## Crystals of space group Cmc2_1: maximum zone-centre phonon frequency without LO shift, minimum optical phonon frequency and lattice parameter a

This log entry collects the maximum zone-centre phonon frequency without LO shift, minimum optical phonon frequency and lattice parameter a of 9 crystals of space group Cmc2_1, calculated at the rVV10 level in the unnamed code.

| crystal | max. phonon at Γ, no LO shift (cm⁻¹) | min. optical phonon at Γ (cm⁻¹) | a (Å) |
|---|---|---|---|
| SrSnO2 | 519.7 | −119 | 5.06 |
| GaInTe3 | 209.3 | 22 | 4.34 |
| In2Te3 | 173.3 | 22 | 4.50 |
| In2Se3 | 216.6 | 28 | 4.20 |
| ScInTe3 | 217.1 | 31 | 4.35 |
| GaInSeS2 | 353.1 | 36 | 3.93 |
| In2S3 | 330.5 | 37 | 4.02 |
| GaInS3 | 360.3 | 40 | 3.83 |
| GaInO3 | 667.8 | 69 | 3.32 |

Crystals with a larger lattice parameter a tend to have a lower minimum optical phonon frequency, though not in every case. An exception is ScInTe3 against GaInTe3. Its lattice parameter a is larger (4.35 Å against 4.34 Å), yet its minimum optical phonon frequency is higher (31 cm⁻¹ against 22 cm⁻¹).

Negative entries in the phonon table stand for imaginary frequencies, so the structure is not stable in this form.